Comparison of crystals of space group P-3m1 by minimum direct gap, density and volume per atom

The minimum direct gap, density and volume per atom of 11 crystals of space group P-3m1 follow, all computed in GPAW with r2SCAN+D3(BJ).

```
crystal     minimum direct gap (eV)  density (g/cm³)  volume per atom (Å³)
HfSnSe4                       1.365              6.6                 25.72
In2Se3                        0.834              6.0                 25.70
CaMg2Bi2                      1.279              5.7                 29.51
CaZn2As2                      0.932              5.2                 20.38
TiSn3Se4S4                    0.556              5.0                 23.59
ZrHfS4                        1.799              4.9                 22.46
AsS                           0.176              4.3                 20.76
CaZn2P2                       1.492              4.2                 18.62
SrAl2C2                       1.733              3.9                 13.99
CaMg2As2                      2.429              3.5                 22.88
CaBe2P2                       1.733              2.5                 15.81
```

Of all entries, CaMg2Bi2 has the largest volume per atom, 29.51 Å³, and SrAl2C2 the smallest, 13.99 Å³. Crystals with a higher density tend to have a larger volume per atom as well. Not every pair follows the rule. The density of CaZn2As2 is higher than that of CaMg2As2, 5.2 g/cm³ against 3.5 g/cm³, yet its volume per atom, 20.38 Å³, is smaller than that of CaMg2As2, 22.88 Å³. To get the density in g/cm³, divide the mean atomic mass (in u) by the volume per atom (in Å³) and multiply by 1.6605.